### Calculated linear thermal expansion coefficient at 300 K, effective hole mass and Grüneisen parameter for crystals of three elements

This table gives calculated values of the linear thermal expansion coefficient at 300 K, effective hole mass and Grüneisen parameter for 9 crystals of three elements, obtained with PBEsol in VASP.

| crystal | linear thermal expansion at 300 K (×10⁻⁶/K) | hole mass (mₑ) | Grüneisen parameter at 300 K |
|---|---|---|---|
| ZnHgS2 (P3m1) | 4 | 0.17 | 0.487 |
| AlIn3N4 (Cm) | 4 | 0.18 | 0.725 |
| Cd3HgS4 (P-4m2) | 3 | 0.19 | 0.409 |
| CaBe2As2 (P-3m1) | 11 | 0.21 | 1.219 |
| MgCdTe2 (R3m) | 5 | 0.26 | 0.472 |
| Mg2PI (R-3m) | 21 | 0.36 | 1.832 |
| Ba4TeSe3 (Pm-3m) | 15 | 0.41 | 1.520 |
| MgZnO2 (P4/mmm) | 12 | 0.74 | 1.797 |
| MgCN2 (R-3m) | 11 | 1.17 | 1.226 |

Sorted by linear thermal expansion coefficient at 300 K, the crystals fall roughly into the same order by effective hole mass. A larger linear thermal expansion coefficient at 300 K usually comes with a larger effective hole mass. Compare Mg2PI (linear thermal expansion coefficient at 300 K 21 ×10⁻⁶/K, effective hole mass 0.36 mₑ) with MgCN2 (linear thermal expansion coefficient at 300 K 11 ×10⁻⁶/K, effective hole mass 1.17 mₑ). The linear thermal expansion coefficient at 300 K is larger for Mg2PI, but the effective hole mass is smaller, contrary to the tendency.